**Computed work function, surface energy and density of states near the Fermi level for a set of films that contain lanthanum**

For 8 films that contain lanthanum, the work function, surface energy and density of states near the Fermi level were calculated with PBEsol using the unnamed plane-wave code. The results are given in the table below.

| crystal | crystal structure | film | work function (eV) | surface energy (J/m²) | DOS within 0.2 eV of the Fermi level (states/eV per atom) |
|---|---|---|---|---|---|
| LaRhSi(001) | P2_13 | 6.3 Å | 3.412 | 1.5 | 0.622 |
| LaIrP(110) | I4_1md | 7.3 Å | 3.495 | 1.2 | 0.491 |
| LaFeSi(100) | P4/nmm | 8.1 Å | 3.274 | 1.5 | 1.281 |
| La2Al2GaAs(010) | Imm2 | 8.7 Å | 3.245 | 1.1 | 0.597 |
| LaPt2Si2(110) | P4/nmm | 8.5 Å | 4.062 | 1.4 | 0.328 |
| LaMnSi2(001) | Cmcm | 10.0 Å | 3.696 | 1.6 | 0.599 |
| LaAgSb2(100) | P4/nmm | 6.6 Å | 4.135 | 1.0 | 0.572 |
| LaAg2(110) | Imma | 4.0 Å | 3.092 | 1.1 | 0.814 |

Of the crystals in the table, LaAgSb2(100) had the largest work function (4.135 eV) and LaAg2(110) the smallest work function (3.092 eV). Crystals with a higher density of states near the Fermi level generally had a smaller work function, although the trend was not strict. The trend was broken by LaRhSi(001) and La2Al2GaAs(010): although the density of states near the Fermi level was higher for LaRhSi(001) (0.622 states/eV per atom) than for La2Al2GaAs(010) (0.597 states/eV per atom), the work function of LaRhSi(001) was larger, at 3.412 eV against 3.245 eV.